## Calculated formation energy and volume per atom for crystals that contain vanadium

For 8 crystals that contain vanadium, we calculated the formation energy and volume per atom with PBE in VASP, and the results are gathered in the table below.

| crystal | formation energy (eV/atom) | volume per atom (Å³) |
|---|---|---|
| Dy3V3In (P2_1/m) | 0.22 | 23.12 |
| V3CrNi10Pt2 (Pmm2) | −0.23 | 11.82 |
| V6NiSi (Pm-3) | −0.28 | 12.89 |
| Nb2V2WMo (C2/m) | −0.06 | 16.34 |
| Ti3VCo8 (R3m) | −0.23 | 12.08 |
| Zr2V12Fe5 (R-3m) | 0.03 | 14.09 |
| Ti2V3Ga3 (P6_3/mcm) | −0.15 | 15.21 |
| V9Ga3InCo3 (Pm) | −0.13 | 13.41 |

- For the formation energy, the two extremes are Dy3V3In, at 0.22 eV/atom, and V6NiSi, at −0.28 eV/atom.
- There is a general tendency for the volume per atom to be larger in crystals whose formation energy is higher.
- An exception appears with V3CrNi10Pt2 and V6NiSi. The volume per atom of V3CrNi10Pt2 is smaller (11.82 Å³, against 12.89 Å³ for V6NiSi), even though V3CrNi10Pt2 has the higher formation energy (−0.23 eV/atom, against −0.28 eV/atom).